For 15 crystals of space group R3m, we calculated the elastic constant C13, elastic constant C33 and shear modulus with MACE-MPA-0, using MACE 0.3.16. The results are collected in the table.

| crystal | C13 (GPa) | C33 (GPa) | shear modulus (GPa) |
|---|---|---|---|
| ScCdSbS | 28 | 51.8 | 7.85 |
| ErTlTeSe | 22 | 57.0 | 19.90 |
| GaInSbN | 40 | 103.0 | 20.58 |
| Al2In3Sb4P | 28 | 89.0 | 20.63 |
| ZnAlAsSe | 39 | 136.6 | 32.23 |
| ZnAlPSe | 42 | 142.2 | 32.57 |
| Al4Ga4As3PN4 | 54 | 180.8 | 32.81 |
| Co2Ni2PtSi10 | 134 | 267.1 | 47.99 |
| AlGa4P2N3 | 73 | 249.8 | 50.96 |
| Al2CS | 31 | 165.1 | 56.01 |
| Zr2NiPtSn2 | 90 | 218.8 | 58.97 |
| TaNbMnMo3 | 125 | 270.3 | 66.77 |
| Al2CO | 70 | 211.9 | 79.55 |
| NbSi4C5 | 105 | 364.8 | 103.21 |
| AlB4PN4 | 135 | 561.9 | 126.62 |

On the whole, the elastic constant C33 rises with the shear modulus: where the shear modulus is higher, the elastic constant C33 is mostly higher too. Al2CO and Co2Ni2PtSi10 go against this tendency. The shear modulus is 79.55 GPa for Al2CO and 47.99 GPa for Co2Ni2PtSi10, so it is higher for Al2CO, but the elastic constant C33 of Al2CO is lower: 211.9 GPa compared with 267.1 GPa. The shear modulus ranges from 7.85 GPa for ScCdSbS to 126.62 GPa for AlB4PN4.

Calculations of this kind do not tell us whether all of these crystals can be made. Some of them exist only on paper.